### Computed lattice parameter c and Debye temperature of crystals of space group C222 that contain silicon

For 9 crystals of space group C222 that contain silicon, the lattice parameter c and Debye temperature given below were computed with MACE 0.3.16 at the MACE-MPA-0 level.

<table>
<tr><th>crystal</th><th>c (Å)</th><th>elastic Debye temperature (K)</th></tr>
<tr><td>ZrTa2Si6</td><td>6.69</td><td>548.5</td></tr>
<tr><td>Nb2MoSi6</td><td>6.61</td><td>685.4</td></tr>
<tr><td>Ti2TaSi4Ge2</td><td>6.58</td><td>567.2</td></tr>
<tr><td>Ti2NbSi4Ge2</td><td>6.58</td><td>613.2</td></tr>
<tr><td>Ti2MoSi4Ge2</td><td>6.58</td><td>616.5</td></tr>
<tr><td>W2MoSi6</td><td>6.54</td><td>645.3</td></tr>
<tr><td>Nb2CrSi6</td><td>6.53</td><td>706.2</td></tr>
<tr><td>Ti2VSi4Ge2</td><td>6.51</td><td>627.9</td></tr>
<tr><td>Hf2CoNi3Si4</td><td>5.29</td><td>429.2</td></tr>
</table>

The highest Debye temperature in the table, 706.2 K, belongs to Nb2CrSi6, and the lowest, 429.2 K, to Hf2CoNi3Si4. For the crystals listed, the lattice parameter c shows no evident dependence on the Debye temperature. Along Ti2VSi4Ge2 627.9 K, Ti2NbSi4Ge2 613.2 K, Ti2TaSi4Ge2 567.2 K, the Debye temperature diminishes with each step down the group.